Table of volume per atom and minimum optical phonon frequency for crystals of space group R3m

For 16 crystals of space group R3m, the table gives the volume per atom and minimum optical phonon frequency as calculated with Stillinger-Weber in LAMMPS 22 Jul 2025.

```
crystal       volume per atom (Å³)  min. optical phonon at Γ (cm⁻¹)
Cd3Hg2Te5                     33.9                               26
Zn6CdTe5Se2                   27.4                               27
Zn5Cd2Se7                     24.1                               29
Zn3Hg2Se2S3                   22.9                               32
ZnCd4Te3Se2                   30.3                               34
Cd3Hg2Se3S2                   26.6                               35
Zn3Cd2Te3Se2                  28.1                               36
Zn2CdHgSe4                    25.2                               38
Zn3Cd2Se4S                    24.1                               41
Hg2TeSe                       30.8                               41
Cd5Se2S3                      25.9                               46
Zn2CdHgS4                     22.2                               49
Zn4Se3S                       22.1                               57
Cd2TeSe                       30.7                               63
ZnCdTeSe                      28.1                               69
Zn2TeSe                       25.6                               76
```

In the table, Zn2TeSe has the highest minimum optical phonon frequency, at 76 cm⁻¹, and Cd3Hg2Te5 has the lowest minimum optical phonon frequency, at 26 cm⁻¹. The minimum optical phonon frequency does not follow the volume per atom in any evident way in this table. The minimum optical phonon frequency decreases at every step along Zn2TeSe 76 cm⁻¹, Cd2TeSe 63 cm⁻¹, Hg2TeSe 41 cm⁻¹, where only one element changes down a group. For Cd5Se2S3, the volume per atom is 25.9 Å³ and the minimum optical phonon frequency is 46 cm⁻¹. For Zn2TeSe, these are 25.6 Å³ and 76 cm⁻¹. The volume per atom is nearly the same, the minimum optical phonon frequency clearly is not.